For 10 crystals that contain oxygen, I calculated the mean nearest-neighbour distance and density with PET-OMAD-S+D3(BJ) as implemented in UPET. The results are collected in the following table.

```
crystal,structure,mean nearest-neighbour distance (Å),density (g/cm³)
CO2,Pbcn,1.17,1.6
NaSrHfBiO6,F-43m,2.20,7.2
BaAlBO3F2,P-62c,1.73,4.6
NaBH4O4,P2_1/c,1.17,2.1
LaIO,P4/nmm,2.71,6.4
La3Ti2N3O4,I-4m2,2.12,6.6
MgSiO3,Pbcn,1.70,3.1
Zr3TiO8,I-42m,1.97,5.8
Na3VO4,I-42m,1.92,2.7
Ca2ZrTiO6,Amm2,1.98,4.2
```

Of the crystals in the table, NaSrHfBiO6 has the highest density (7.2 g/cm³) and CO2 the lowest (1.6 g/cm³). Crystals with a larger mean nearest-neighbour distance tend to have a higher density as well, although the trend is not without exceptions. For LaIO and NaSrHfBiO6, the trend is reversed: LaIO has the larger mean nearest-neighbour distance of the two (2.71 Å and 2.20 Å), but the density of LaIO (6.4 g/cm³) is lower than that of NaSrHfBiO6 (7.2 g/cm³).